We take 9 point defects in crystals that contain silicon and compare their defect formation energy and outward shift of the neighbours, calculated with MACE-MPA-0 using MACE.

<table>
<tr><th>crystal</th><th>crystal structure</th><th>defect</th><th>defect formation energy (eV)</th><th>mean outward shift of neighbours (Å)</th></tr>
<tr><td>Pt4Si3Ge</td><td>Pm</td><td>Si-on-Pt antisite (site 4 of 4), cell of 32 atoms</td><td>2.57</td><td>0.0</td></tr>
<tr><td>Si5Ge</td><td>P3m1</td><td>Ge-on-Si antisite (site 4 of 10), cell of 48 atoms</td><td>-0.03</td><td>0.0</td></tr>
<tr><td>HfPtSi2</td><td>Pmn2_1</td><td>Hf-on-Pt antisite, cell of 32 atoms</td><td>0.40</td><td>0.1</td></tr>
<tr><td>SiSn</td><td>zinc blende</td><td>Sn vacancy, cell of 31 atoms</td><td>2.74</td><td>-0.4</td></tr>
<tr><td>Si3Ge4Sn</td><td>Cm</td><td>Sn vacancy, cell of 31 atoms</td><td>1.59</td><td>-0.4</td></tr>
<tr><td>SiGe</td><td>Pmma</td><td>Ge vacancy, cell of 31 atoms</td><td>2.28</td><td>-0.3</td></tr>
<tr><td>Ti4Si3Ge</td><td>Fmmm</td><td>Ge-on-Ti antisite (site 2 of 2), cell of 32 atoms</td><td>1.58</td><td>0.0</td></tr>
<tr><td>SiGeSn2O8</td><td>Pmmm</td><td>Ge-on-Sn antisite (site 2 of 2), cell of 24 atoms</td><td>0.30</td><td>-0.1</td></tr>
<tr><td>Cd3SiO5</td><td>P4/nmm</td><td>O vacancy (1-fold site), cell of 35 atoms</td><td>2.99</td><td>-0.5</td></tr>
</table>

The defect formation energy spans from the Ge-on-Si antisite in Si5Ge, at -0.03 eV, to the O vacancy in Cd3SiO5, at 2.99 eV. Outward shift of the neighbours and defect formation energy roughly move against each other: where the outward shift of the neighbours is larger, the defect formation energy is mostly lower. The trend fails for the Si-on-Pt antisite in Pt4Si3Ge and the Sn vacancy in Si3Ge4Sn. The Si-on-Pt antisite in Pt4Si3Ge leads in outward shift of the neighbours, 0.0 Å to -0.4 Å, and yet its defect formation energy of 2.57 eV is higher than the 1.59 eV of the Sn vacancy in Si3Ge4Sn.

These are neutral defects. The energies assume that atoms are exchanged with the pure elements.